Given below: ionisation energy and mean nearest-neighbour distance of 8 sheets that contain oxygen. All values were calculated with rev-vdW-DF2, using Quantum ESPRESSO.

\begin{tabular}{lrrr}
\hline
crystal & form & ionisation energy (eV) & mean nearest-neighbour distance (Å) \\
\hline
WO2F2 & single layer & 8.99 & 1.8174 \\
MoO3 & single layer & 8.66 & 1.7669 \\
NiO2 & 2 layers & 8.19 & 1.8757 \\
WCl2O2 & single layer & 8.14 & 1.9870 \\
MoBr2O2 & single layer & 7.02 & 2.0372 \\
AgPb4ClO4 & single layer & 5.67 & 2.3108 \\
TiGeO3 & 2 layers & 5.59 & 1.9269 \\
Tl2O & 4 layers & 4.87 & 2.5532 \\
\hline
\end{tabular}

The ionisation energy is highest for WO2F2 (8.99 eV) and lowest for Tl2O (4.87 eV). Mean nearest-neighbour distance and ionisation energy mostly run opposite: a larger mean nearest-neighbour distance usually means a lower ionisation energy. MoBr2O2 and TiGeO3 go against this. MoBr2O2 has the larger mean nearest-neighbour distance (2.0372 Å against 1.9269 Å), yet its ionisation energy is higher: 7.02 eV against 5.59 eV.